Calculations with SevenNet-l3i5+D3(BJ) in SevenNet provide the minimum optical phonon frequency, shear modulus, maximum zone-centre phonon frequency without LO shift and Debye temperature of the 18 crystals of space group R3 that contain oxygen compiled below.

```
crystal     min. optical phonon at Γ (cm⁻¹)  shear modulus (GPa)  max. phonon at Γ, no LO shift (cm⁻¹)  elastic Debye temperature (K)
La5AlO9                                  42                18.65                                671.58                         235.63
LiTaNbAgO6                               80                23.89                                749.97                         277.89
Y3SbO6                                   96                40.21                                578.05                         369.39
Na2TaNbO6                                67                54.27                                905.15                         446.86
HfZn2PbO6                                87                56.46                                676.22                         377.09
TiZn2PbO6                                97                56.75                                656.62                         422.68
Y2ScInO6                                147                61.02                                601.76                         472.84
ZrTiZn2O6                                98                62.78                                736.46                         508.10
Y3AlO6                                  155                65.49                                636.94                         511.49
ScGa2InO6                               145                69.55                                625.23                         511.86
HfZn2SnO6                                80                71.01                                712.75                         453.15
Sc3InO6                                 157                71.12                                620.13                         561.99
LiNbAgSbO6                               84                72.67                                811.76                         506.31
NaLiNbSbO6                              110                81.98                                845.03                         596.74
HfZn2GeO6                                86                84.73                                725.34                         510.72
HfZn2SiO6                                79                97.67                                772.30                         569.79
YAl3O6                                  172                99.79                                753.39                         727.87
Al3InO6                                 181               110.92                                712.21                         730.62
```

- Across the table, shear modulus and Debye temperature tend to increase together: crystals with a higher shear modulus mostly have a higher Debye temperature.
- The tendency does not hold for HfZn2SnO6 relative to ZrTiZn2O6: with 71.01 GPa against 62.78 GPa, HfZn2SnO6 has the higher shear modulus, but its Debye temperature of 453.15 K is lower than that of ZrTiZn2O6, 508.10 K.
- Along HfZn2SiO6 569.79 K, HfZn2GeO6 510.72 K, HfZn2SnO6 453.15 K, HfZn2PbO6 377.09 K, where one element descends its group in the periodic table, every step lowers the Debye temperature.